### Outward shift of the neighbours, maximum atomic spin moment and maximum shift of a host atom of point defects in crystals that contain manganese

Using GPAW with PBEsol, we obtained the outward shift of the neighbours, maximum atomic spin moment and maximum shift of a host atom of 8 point defects in crystals that contain manganese, listed below.

<table>
<tr><th>crystal</th><th>crystal structure</th><th>defect</th><th>mean outward shift of neighbours (Å)</th><th>max. spin moment of an atom (μB)</th><th>max. shift of a host atom (Å)</th></tr>
<tr><td>MnNiF4</td><td>Cmmm</td><td>Ni vacancy, cell of 23 atoms</td><td>0.2</td><td>4.0</td><td>0.239</td></tr>
<tr><td>MnFe3F8</td><td>Cmmm</td><td>Fe vacancy (site 1 of 2), cell of 23 atoms</td><td>0.2</td><td>4.5</td><td>0.300</td></tr>
<tr><td>MnP2O6</td><td>P-31m</td><td>P vacancy, cell of 26 atoms</td><td>0.1</td><td>3.0</td><td>0.445</td></tr>
<tr><td>Cs2MnF6</td><td>Fm-3m</td><td>Cs vacancy, cell of 35 atoms</td><td>0.1</td><td>2.5</td><td>0.097</td></tr>
<tr><td>MnBi2Te4</td><td>–</td><td>Bi-on-Te antisite (next to 3 Mn), sheet, cell of 28 atoms</td><td>0.1</td><td>4.1</td><td>0.062</td></tr>
<tr><td>CsKMnH6</td><td>F-43m</td><td>Cs vacancy, cell of 35 atoms</td><td>0.0</td><td>3.0</td><td>0.092</td></tr>
<tr><td>MnFe</td><td>CsCl type</td><td>Fe-on-Mn antisite, cell of 32 atoms</td><td>0.0</td><td>2.1</td><td>0.011</td></tr>
<tr><td>MnAlGe</td><td>P4/nmm</td><td>Mn vacancy, cell of 23 atoms</td><td>0.0</td><td>2.1</td><td>0.120</td></tr>
</table>

The mean maximum atomic spin moment comes to 3.7 μB across the 3 crystals that contain fluorine, and to 2.9 μB across the others. Crystals with a larger outward shift of the neighbours tend to have a larger maximum atomic spin moment as well. An exception appears for the Cs vacancy in Cs2MnF6 and the Cs vacancy in CsKMnH6, where the Cs vacancy in Cs2MnF6 has the larger outward shift of the neighbours (0.1 Å against 0.0 Å) but a smaller maximum atomic spin moment (2.5 μB against 3.0 μB).